## Crystals of space group P3m1: calculated formation energy and maximum zone-centre phonon frequency without LO shift

Calculations with r2SCAN in GPAW provided the formation energy and maximum zone-centre phonon frequency without LO shift of the 10 crystals of space group P3m1 listed here. Mean atomic masses are obtained from the chemical formula, not from the calculations.

| crystal | mean atomic mass (u) | formation energy (eV/atom) | max. phonon at Γ, no LO shift (cm⁻¹) |
|---|---|---|---|
| Si5Sn | 43.19 | 0.107 | 493.5 |
| SiGe3 | 61.49 | 0.029 | 406.6 |
| GaBP2 | 35.62 | −0.192 | 712.6 |
| Ga2InSb3 | 103.26 | −0.216 | 216.5 |
| InAlSb2 | 96.33 | −0.243 | 309.4 |
| Al2InBP4 | 37.94 | −0.310 | 692.9 |
| CdHg2Te3 | 149.40 | −0.337 | 145.0 |
| ZnHgS2 | 82.52 | −0.589 | 329.7 |
| ZnCdSe2 | 83.93 | −0.774 | 208.9 |
| CdZnS2 | 60.48 | −0.879 | 328.5 |

Of the crystals listed, GaBP2 has the highest maximum zone-centre phonon frequency without LO shift (712.6 cm⁻¹) and CdHg2Te3 the lowest (145.0 cm⁻¹). In general, the maximum zone-centre phonon frequency without LO shift is lower where the mean atomic mass is higher. The tendency fails for SiGe3 and CdZnS2. Although SiGe3 has the higher mean atomic mass, 61.49 u against 60.48 u, its maximum zone-centre phonon frequency without LO shift of 406.6 cm⁻¹ is higher than the 328.5 cm⁻¹ of CdZnS2. The 3 crystals that contain cadmium have a mean maximum zone-centre phonon frequency without LO shift of 227.5 cm⁻¹. For the others, the mean is 451.6 cm⁻¹.